## Maximum gap near the Fermi level and change in volume per atom in point defects in crystals that contain oxygen, calculated values

Below are 10 point defects in crystals that contain oxygen. For each, the table gives maximum gap near the Fermi level and change in volume per atom as calculated with LDA in VASP 6.6.1.

```
crystal    crystal structure                      defect  max. gap near the Fermi level (eV)  change in volume (%)
BaZrO3      cubic perovskite  Li-doped, cell of 35 atoms                                 3.3                 -0.46
LaYTa2O8                  P2  Nb-doped, cell of 24 atoms                                 3.6                 -0.20
LuScO3                  P3m1  Al-doped, cell of 30 atoms                                 3.7                 -0.19
In2O3                   R-3c  Sn-doped, cell of 40 atoms                                 1.1                  0.61
ZrTi3O8                   Pm                     6.25% F                                 3.2                  0.81
GeO2                P4_2/mnm  Ga-doped, cell of 24 atoms                                 2.1                  1.22
NbBO4               I4_1/amd  Sn-doped, cell of 36 atoms                                 2.9                  1.24
ZrHfTi2O8                 Pm                     12.5% N                                 2.0                  1.73
Zn2GeSnO6                 R3  Au-doped, cell of 40 atoms                                 1.0                  2.26
MgZn2O3               Cmc2_1   Y-doped, cell of 36 atoms                                 1.7                  3.14
```

Maximum gap near the Fermi level and change in volume per atom tend to move in opposite directions. Where the maximum gap near the Fermi level is larger, the change in volume per atom is mostly smaller. Compare Sn-doped NbBO4 with Sn-doped In2O3. Sn-doped NbBO4 has the larger maximum gap near the Fermi level (2.9 eV against 1.1 eV), but its change in volume per atom is larger (1.24 % against 0.61 %). The maximum gap near the Fermi level of Al-doped LuScO3 is 3.7 eV, the largest here. The maximum gap near the Fermi level of Au-doped Zn2GeSnO6 is 1.0 eV, the smallest here.